### The mean nearest-neighbour distance, formation energy and density of crystals that contain lead

The mean nearest-neighbour distance, formation energy and density of 8 crystals that contain lead are given in the table below. None of these values is measured: each was calculated with r2SCAN in the unnamed code.

| crystal | structure | mean nearest-neighbour distance (Å) | formation energy (eV/atom) | density (g/cm³) |
|---|---|---|---|---|
| RbPbBr3 | Pnma | 3.0884 | -1.583 | 4.90 |
| Si4PbC5 | I-4m2 | 1.9332 | 0.106 | 5.40 |
| Ba4Zr5PbO15 | Cmmm | 2.2678 | -3.411 | 6.53 |
| ZrAl2PbO6 | P4/mmm | 1.9864 | -2.758 | 7.32 |
| La4SnPb3O4 | I4mm | 2.6544 | -2.358 | 7.82 |
| Cu2PbO2 | I4_1/amd | 1.9612 | -0.700 | 8.11 |
| PtPb3Te2Se2 | Pm | 2.7552 | -0.418 | 8.30 |
| InFe6Pb5 | Imm2 | 2.7323 | 0.264 | 10.18 |

RbPbBr3 comes out with the largest mean nearest-neighbour distance in the table, 3.0884 Å, whilst Si4PbC5 has the smallest mean nearest-neighbour distance, 1.9332 Å. I could not find a clear connection between the density and the mean nearest-neighbour distance in these results. This type of calculation does not establish that every crystal listed can be made. Some of them exist only on paper.